Below are cohesive energies for 10 crystals that contain silver. These are calculated values, obtained with Hartree-Fock in VASP. Before these calculations, all structures had been relaxed with HSE06. Mean atomic masses are given from the formula and are not calculation results.

```
crystal    structure  cohesive energy (eV/atom)  mean atomic mass (u)
AgCSN            R3m                        2.5                    41
AgGaS2          P3m1                        1.8                    60
GaAgO2          R-3m                        2.2                    52
AgBS2          I-42d                        2.4                    46
LiAgB2S4         I-4                        2.6                    33
AlAgS2          P3m1                        2.3                    50
AgTeCN           R3m                        2.2                    65
LiAgB2Se4        I-4                        2.2                    57
AlAgO2          R-3m                        3.2                    42
LiAgB2O4         I-4                        3.7                    25
```

The cohesive energy ranges from 1.8 eV/atom for AgGaS2 to 3.7 eV/atom for LiAgB2O4. Crystals with a higher mean atomic mass mostly have a lower cohesive energy.

Compare AgTeCN with AgGaS2. The mean atomic mass is 65 u for AgTeCN and 60 u for AgGaS2. The cohesive energy is 2.2 eV/atom for AgTeCN and 1.8 eV/atom for AgGaS2, so AgTeCN has the higher cohesive energy despite its higher mean atomic mass. Down the group, with only one element changed, the cohesive energy falls steadily: LiAgB2O4 3.7 eV/atom, LiAgB2S4 2.6 eV/atom, LiAgB2Se4 2.2 eV/atom. Mean cohesive energy: 3.0 eV/atom for the 3 crystals that contain oxygen, 2.3 eV/atom for the rest.